**Data for crystals that contain barium: minimum direct gaps**

The following table contains calculated values of the minimum direct gaps for 11 crystals that contain barium. The calculations were carried out in GPAW 26.7.0 with HSE06@PBE. Relaxation of the crystal structures had been carried out with PBE in advance. The mean atomic mass is included for reference. It is obtained from the formula, not from the calculations.

```
crystal,minimum direct gap (eV),mean atomic mass (u)
Ba4ZrHf3S2O10 (P4mm),3.571,70.01
Ba3GeO5 (I4/mcm),4.381,62.73
Ba2YBiO6 (Fm-3m),3.556,66.85
BaPbSO (R3m),2.723,98.15
BaCaZr2O6 (Amm2),5.638,45.59
Cs2BaPbI6 (P4/mmm),2.573,137.18
Ba2MgBr6 (P-3m1),4.393,86.49
BaSrHf2O6 (Amm2),5.675,67.79
Ba2SO (P3m1),3.753,80.68
Ba3CdF8 (Pm-3m),6.841,56.37
BaZrHfSnO6 (R3m),4.687,62.17
```

For most entries, a higher mean atomic mass is accompanied by a smaller minimum direct gap. Ba2MgBr6 and Ba2YBiO6 run against this tendency. Although Ba2MgBr6 has the higher mean atomic mass (86.49 u, compared with 66.85 u for Ba2YBiO6), its minimum direct gap of 4.393 eV is larger than the 3.556 eV of Ba2YBiO6. A similar mean atomic mass does not imply a similar minimum direct gap: Ba2YBiO6 and BaSrHf2O6, at 66.85 u and 67.79 u, have a minimum direct gap of 3.556 eV and 5.675 eV respectively.